**Project table of crystals of three elements with elastic constant C11, Debye temperature, volume per atom and Young's modulus**

For this entry we calculated the elastic constant C11, Debye temperature, volume per atom and Young's modulus of 9 crystals of three elements, using PET-OMat-S as implemented in UPET 0.3.1.

```
crystal	structure	C11 (GPa)	elastic Debye temperature (K)	volume per atom (Å³)	Young's modulus (GPa)
Rb3BrCl2	P-3m1	25.07	149.24	33.845	18.24
ZnSnTe2	R-3m	64.70	167.58	28.044	40.56
CuPd2Sb	P3m1	104.41	202.28	17.419	64.10
Al2CdS4	spinel	98.71	355.70	19.907	78.13
Ti2AlCu	P4mm	175.07	441.81	15.342	142.37
Al3Ru3W2	P-6m2	313.81	329.51	14.678	168.49
CdIr3N	Pm-3m	324.54	274.87	14.301	177.02
HfNiGe	half-Heusler	252.26	370.55	16.656	211.22
ThFe2Si2	I4/mmm	271.79	435.16	15.688	229.38
```

The volume per atom ranges from 14.301 Å³ for CdIr3N up to 33.845 Å³ for Rb3BrCl2. There is a rough trend in the table: a larger volume per atom mostly comes with a lower elastic constant C11. An exception to watch for is HfNiGe. Its volume per atom of 16.656 Å³ is above the 15.342 Å³ of Ti2AlCu, and still its elastic constant C11 (252.26 GPa) is higher than that of Ti2AlCu (175.07 GPa).